**Table: defect formation energy, maximum shift of a host atom, density of states near the Fermi level and outward shift of the neighbours for point defects in crystals that contain magnesium**

Here I collect 8 point defects in crystals that contain magnesium together with their defect formation energy, maximum shift of a host atom, density of states near the Fermi level and outward shift of the neighbours. All values come from my own PBEsol calculations in the unnamed code.

```
crystal      crystal structure                                                                                defect  defect formation energy (eV)  max. shift of a host atom (Å)  DOS within 0.4 eV of the Fermi level (states/eV per atom)  mean outward shift of neighbours (Å)
Mg3Sn                 P6_3/mmc                                                   Sn-on-Mg antisite, cell of 24 atoms                          -0.2                           0.14                                                      0.403                                 0.026
K2Mg3Ga3                   R3m                             Mg vacancy (next to 4 Ga, 4 K and 6 Mg), cell of 31 atoms                           0.1                           0.51                                                      0.371                                 0.013
Mg2AlIn                   P2/m                     Al-on-Mg antisite (next to 4 Al, 2 In and 6 Mg), cell of 32 atoms                           0.3                           0.08                                                      0.401                                -0.039
La2MgZn3Al4              P-4m2                                     Mg-on-Al antisite (site 2 of 3), cell of 30 atoms                           0.5                           0.06                                                      0.359                                 0.060
MgSc                 CsCl type                                                   Sc-on-Mg antisite, cell of 32 atoms                           0.6                           0.04                                                      1.235                                 0.024
Mg14GaMo                  Amm2                                            Mg vacancy (site 4 of 7), cell of 31 atoms                           0.8                           0.13                                                      0.550                                -0.019
LiMg7                    P-6m2  Mg vacancy (site 2 of 3), +0.5% biaxial strain in the (0001) plane, cell of 47 atoms                           0.8                           0.06                                                      0.411                                -0.031
Mg3MnZn2O6                P3m1                                            Mg vacancy (site 1 of 3), cell of 35 atoms                           5.5                           0.77                                                      0.116                                 0.154
```

If we sort the table by defect formation energy, the Sn-on-Mg antisite in Mg3Sn comes at one end with -0.2 eV and the Mg vacancy in Mg3MnZn2O6 at the other with 5.5 eV. Here defect formation energy and outward shift of the neighbours do not follow each other in any obvious way.